**Table of crystals that contain iron with Young's modulus, longitudinal speed of sound, density and bulk modulus**

The Young's modulus, longitudinal speed of sound, density and bulk modulus of 6 crystals that contain iron are given below. Each value is a calculated result. The calculations used PET-OMat-S+D3(BJ) in UPET 0.3.1.

| crystal | Young's modulus (GPa) | longitudinal speed of sound (km/s) | density (g/cm³) | bulk modulus (GPa) |
|---|---|---|---|---|
| FeSeS (P2/m) | 268.1 | 6.889 | 6.277 | 149 |
| TaFeSb (half-Heusler) | 229.2 | 5.040 | 11.635 | 177 |
| BaHfFe2O6 (R3) | 157.8 | 5.511 | 6.898 | 128 |
| K2MgFeF6 (C2/m) | 77.1 | 5.474 | 3.282 | 58 |
| FeSeS (P2_12_12) | 265.7 | 6.877 | 6.292 | 151 |
| LaFe2BiO6 (R3) | 174.3 | 5.498 | 7.438 | 134 |

TaFeSb has the highest bulk modulus in the table, at 177 GPa. K2MgFeF6 has the lowest, at 58 GPa. Crystals with a higher bulk modulus mostly have a higher Young's modulus as well. This is a tendency, not a strict rule. Compare TaFeSb with FeSeS (P2/m). The bulk modulus is higher for TaFeSb, at 177 GPa against 149 GPa. The Young's modulus of TaFeSb, 229.2 GPa, is nevertheless lower than that of FeSeS (P2/m), 268.1 GPa.